The table lists mean nearest-neighbour distance, formation energy, shear modulus and density for 12 crystals of space group P6_3/mmc that contain magnesium, calculated with PET-OMat-S in UPET.

```
crystal  mean nearest-neighbour distance (Å)  formation energy (eV/atom)  shear modulus (GPa)  density (g/cm³)
MgCrN2                                2.0301                     −0.7486                  185             5.02
MgVN2                                 2.0754                     −0.9966                  139             4.64
MgWN2                                 2.1433                     −0.9558                  192             9.92
MgCuP                                 2.4630                     −0.3992                   27             4.20
MgVP2                                 2.4791                     −0.5073                   41             3.54
MgSc2N                                2.4816                     −0.9949                   36             2.97
MgVAs2                                2.5911                     −0.3337                   39             5.19
Mg2PtSn                               2.7240                     −0.5536                   34             7.56
YMgGe                                 2.8494                     −0.5425                   42             4.71
LiMg2                                 3.0501                     −0.0294                   17             1.43
Mg3Sn                                 3.1726                     −0.1136                   14             3.51
CaMg2                                 3.2548                     −0.1129                   14             1.74
```

Crystals with a higher shear modulus tend to have a smaller mean nearest-neighbour distance. Compare YMgGe with MgCuP: the shear modulus of YMgGe is higher at 42 GPa (against 27 GPa), but its mean nearest-neighbour distance of 2.8494 Å is larger than the 2.4630 Å of MgCuP.